Minimum direct gaps calculated for crystals of two elements

Using VASP 6.6.1 with B3LYP, we computed the minimum direct gaps of 9 crystals of two elements, and the table reports the results. Relaxation of the crystal structures had been carried out earlier, with PBE. The mean atomic mass is given for reference and follows from the formula, not from the calculations.

```
crystal    structure  mean atomic mass (u)  minimum direct gap (eV)
BN          wurtzite                    12                    10.39
SiO2          rutile                    20                     7.46
MgS        rock salt                    28                     5.19
YN          P6_3/mmc                    51                     2.48
SnC      zinc blende                    65                     1.75
FeSe2           Pnnm                    71                     2.48
InSb        wurtzite                   118                     0.48
InI        CsCl type                   121                     2.38
TlI        CsCl type                   166                     3.23
```

The mean atomic mass and the minimum direct gap broadly move in opposite directions: a higher mean atomic mass usually goes with a smaller minimum direct gap. An example that departs from the trend is TlI. Its mean atomic mass of 166 u lies above the 65 u of SnC, yet its minimum direct gap is larger: 3.23 eV against 1.75 eV. The values of the minimum direct gap span a range between InSb, at 0.48 eV, and BN, at 10.39 eV.